# Results for crystals of three elements: maximum zone-centre phonon frequency without LO shift, density, mean nearest-neighbour distance and minimum optical phonon frequency

The table gives maximum zone-centre phonon frequency without LO shift, density, mean nearest-neighbour distance and minimum optical phonon frequency of 16 crystals of three elements. These are calculated values, obtained with PBEsol in the unnamed code.

```
crystal           max. phonon at Γ, no LO shift (cm⁻¹)  density (g/cm³)  mean nearest-neighbour distance (Å)  min. optical phonon at Γ (cm⁻¹)
Pt6SiGe2 (P-6)                                     363             16.6                                2.462                            −30.1
Ta4Al3Ru (Im-3m)                                   321             11.7                                2.751                           −104.2
NiPdGe (Pmn2_1)                                    260             10.0                                2.419                             57.8
PbZrO3 (Imma)                                      767              8.2                                2.193                            −58.0
ZnPbTe2 (R-3m)                                     119              7.9                                2.951                             21.9
Pb5SeS4 (C2/m)                                     216              7.9                                2.953                             41.6
HfCu2Se3 (C2/m)                                    246              7.5                                2.431                             40.5
TaNb3Se8 (Cmmm)                                    282              6.7                                2.527                             12.8
BaPbO2 (R-3m)                                      496              6.7                                2.297                           −123.9
Cs4Au6S5 (P31m)                                    356              6.4                                2.620                             22.1
In2SnTe (I-42d)                                    191              5.5                                2.822                             31.9
CdSn5S6 (C2/m)                                     228              5.4                                2.769                             35.5
AlGa2Sb3 (P3m1)                                    323              5.1                                2.649                             28.2
AlWS4 (Cmmm)                                       436              5.0                                2.345                           −137.7
GaAlP2 (Pmn2_1)                                    435              3.2                                2.359                             80.9
NaMgF3 (Pnma)                                      485              3.1                                2.048                             89.8
```

In most cases, a larger mean nearest-neighbour distance goes with a lower maximum zone-centre phonon frequency without LO shift. Compare Cs4Au6S5 and NiPdGe. Mean nearest-neighbour distance: 2.620 Å and 2.419 Å. Maximum zone-centre phonon frequency without LO shift: 356 cm⁻¹ and 260 cm⁻¹. So Cs4Au6S5 has the larger mean nearest-neighbour distance but the higher maximum zone-centre phonon frequency without LO shift. AlGa2Sb3 and HfCu2Se3 are another exception. AlGa2Sb3 has the larger mean nearest-neighbour distance (2.649 Å against 2.431 Å), but its maximum zone-centre phonon frequency without LO shift is higher (323 cm⁻¹ against 246 cm⁻¹). Pb5SeS4 has the largest mean nearest-neighbour distance in the table, at 2.953 Å. NaMgF3 has the smallest, at 2.048 Å. The table lists imaginary frequencies as negative numbers. If one appears, the structure is not stable in this form.